**Volume per atom and density for a set of crystals that contain silicon**

The table below lists the calculated volume per atom and density of 9 crystals that contain silicon, obtained with PBE in GPAW 26.7.0.

| crystal | volume per atom (Å³) | density (g/cm³) |
|---|---|---|
| Ti4PdSi (P-6m2) | 15.89 | 5.7 |
| ZrBeSi (P6_3/mmc) | 14.59 | 4.9 |
| Ge2SiN4 (I-42d) | 11.07 | 4.9 |
| HfTiSi2Ge2 (C2) | 16.21 | 7.3 |
| Si2Ge3Pb (I-4m2) | 25.30 | 5.3 |
| Si2Ge3Sn2C (Fmm2) | 21.82 | 5.0 |
| SiGe (Pmm2) | 22.09 | 3.8 |
| W3MoSi5Ge3 (Cm) | 14.32 | 9.7 |
| CoNiSi4 (I4_1/amd) | 13.06 | 4.9 |

For this set, knowing density tells us little about volume per atom. The relation we use is simple: density is mean atomic mass divided by volume per atom, and for masses in u and volumes in Å³ the result is multiplied by 1.6605 to give g/cm³.